For 10 crystals of space group P1 that contain tin, the table lists formation energy and band gap. These are calculated values, obtained with PBEsol in VASP 6.6.1. The mean atomic masses come straight from the chemical formulae rather than from the calculations.

```json
[
  {"crystal": "La2AuPt3SiSn3", "mean atomic mass (u)": 144.42, "formation energy (eV/atom)": -0.816, "band gap (eV)": 0.000},
  {"crystal": "Hg2GeSnAsP3", "mean atomic mass (u)": 95.05, "formation energy (eV/atom)": 0.019, "band gap (eV)": 0.000},
  {"crystal": "ZnCu2SnTe3S", "mean atomic mass (u)": 90.76, "formation energy (eV/atom)": -0.237, "band gap (eV)": 0.000},
  {"crystal": "Ge4Sn2TeSe5", "mean atomic mass (u)": 87.53, "formation energy (eV/atom)": -0.268, "band gap (eV)": 0.200},
  {"crystal": "Ge2Sn2TeSeS2", "mean atomic mass (u)": 81.67, "formation energy (eV/atom)": -0.275, "band gap (eV)": 0.322},
  {"crystal": "Si4Ge4Sn3Pb", "mean atomic mass (u)": 80.52, "formation energy (eV/atom)": 0.134, "band gap (eV)": 0.000},
  {"crystal": "Si4Ge6SnPb", "mean atomic mass (u)": 72.84, "formation energy (eV/atom)": 0.101, "band gap (eV)": 0.000},
  {"crystal": "Si10Ge5Sn", "mean atomic mass (u)": 47.67, "formation energy (eV/atom)": 0.038, "band gap (eV)": 0.359},
  {"crystal": "Si8Ge3Sn", "mean atomic mass (u)": 46.77, "formation energy (eV/atom)": 0.037, "band gap (eV)": 0.354},
  {"crystal": "SiGe2SnO8", "mean atomic mass (u)": 35.00, "formation energy (eV/atom)": -1.894, "band gap (eV)": 3.330}
]
```

There is a general tendency for the band gap to be smaller where the mean atomic mass is higher. Ge4Sn2TeSe5 goes against this: its mean atomic mass is higher than that of Si4Ge6SnPb (87.53 u against 72.84 u), yet its band gap is larger (0.200 eV against 0.000 eV).